**Data set on films with (110) faces: ionisation energy and electron affinity**

This section reports the ionisation energy and electron affinity of 11 films with (110) faces. The values were calculated with VASP, using SCAN. The crystal structures used here had previously been relaxed with r2SCAN.

```
crystal       crystal structure    film  ionisation energy (eV)  electron affinity (eV)
GeO2(110)                 I-42d   9.0 Å                    8.47                    5.67
TiO2(110)                rutile   9.8 Å                    7.75                    6.04
SiO2(110)                C222_1  13.2 Å                    6.59                    4.31
CdS(110)            zinc blende   6.2 Å                    6.13                    4.03
InAgSe2(110)              I-42d  10.7 Å                    5.88                    4.61
ZnSnAs2(110)              I-42d   4.1 Å                    5.29                    4.27
Mg2C(110)          antifluorite  11.5 Å                    4.10                    3.38
ZrCoBi(110)        half-Heusler   6.6 Å                    4.08                    4.04
ScInN2(110)              P4/mmm   9.1 Å                    3.92                    3.67
BaSe(110)             rock salt  11.6 Å                    3.91                    2.04
NbN(110)                 I4_1md   7.1 Å                    2.79                    2.60
```

The ionisation energies roughly follow the electron affinities, with the higher ionisation energies found mostly among the crystals of larger electron affinity. A counterexample is ZnSnAs2(110), whose electron affinity (4.27 eV) is larger than that of CdS(110) (4.03 eV) but whose ionisation energy (5.29 eV) is lower than the value for CdS(110) (6.13 eV). The 3 crystals that contain oxygen have a mean electron affinity of 5.34 eV, against 3.58 eV for the rest. The electron affinities range from 2.04 eV for BaSe(110) to 6.04 eV for TiO2(110).